**Summary: band gap and effective electron mass of crystals that contain cadmium**

The table lists the band gap and effective electron mass of 16 crystals that contain cadmium, which I calculated with r2SCAN in VASP 6.6.1. I used structures that had been relaxed beforehand with LDA.

```
crystal        structure  band gap (eV)  electron mass (mₑ)
Mg6ZnCdO8           Cmmm           2.64               0.354
Sc2Cd3SiO8            Cm           1.62               0.338
Mg6ZnCdS8           Cmmm           1.53               0.336
Al2Cd3SiO8            Cm           1.51               0.339
ZrTiCd2S2O4         I4mm           1.29               0.377
Ga2Cd3SiO8            Cm           1.26               0.240
MgZn2CdO4           Pmm2           1.26               0.222
Ga2Cd3GeO8            Cm           1.03               0.219
GaInCd3GeO8           Cm           0.98               0.209
In2Cd3GeO8            Cm           0.84               0.194
Mg6ZnCdSe8          Cmmm           0.84               0.269
Mg5CdTe6              C2           0.83               0.378
Zn2Cd2Te3Se          R3m           0.76               0.132
Cd2Hg3PbSe3S3       P31m           0.66               0.096
In2Cd3SiO8            Cm           0.60               0.177
Zn2Cd2TeSe3          R3m           0.38               0.101
```

At the top of the range in effective electron mass is Mg5CdTe6 with 0.378 mₑ, at the bottom Cd2Hg3PbSe3S3 with 0.096 mₑ. Most crystals with a larger effective electron mass also have a larger band gap. Compared with Ga2Cd3SiO8, Mg5CdTe6 has a larger effective electron mass (0.378 mₑ against 0.240 mₑ) and still a band gap that is smaller (0.83 eV against 1.26 eV). ZrTiCd2S2O4 likewise does not follow the tendency when compared with Sc2Cd3SiO8. Its effective electron mass is larger (0.377 mₑ versus 0.338 mₑ), but its band gap is smaller (1.29 eV versus 1.62 eV). Replacing one element by the next in its group, as in Al2Cd3SiO8 0.339 mₑ, Ga2Cd3SiO8 0.240 mₑ, In2Cd3SiO8 0.177 mₑ, lowers the effective electron mass at each step.